Here are 11 crystals that contain yttrium, with their maximum zone-centre phonon frequency without LO shift and band gap as calculated with PBE using Quantum ESPRESSO 7.5.

```
crystal   structure  max. phonon at Γ, no LO shift (cm⁻¹)  band gap (eV)
YPO4       I4_1/amd                               1012.53           5.90
Y3GaN4         P3m1                                597.53           0.84
YAsO4      I4_1/amd                                834.33           3.63
YInN2        P4/mmm                                444.12           0.00
Y2ScInN4     I4/mmm                                502.32           0.50
Ba2YBiO6      Fm-3m                                677.90           1.96
YMg       CsCl type                                221.81           0.00
LiYSeO         P3m1                                476.11           1.50
YAgO2      P6_3/mmc                                621.93           2.49
La3YN         Pm-3m                                208.99           0.00
Y2Zr2O7       Fd-3m                                751.62           2.91
```

On average, the band gap comes to 3.06 eV for the 6 crystals that contain oxygen, and to 0.27 eV for the rest. Where the maximum zone-centre phonon frequency without LO shift is higher, the band gap is mostly larger too. Y3GaN4 and LiYSeO go against this tendency. Y3GaN4 has the higher maximum zone-centre phonon frequency without LO shift (597.53 cm⁻¹ against 476.11 cm⁻¹), yet its band gap is smaller than that of LiYSeO: 0.84 eV compared with 1.50 eV.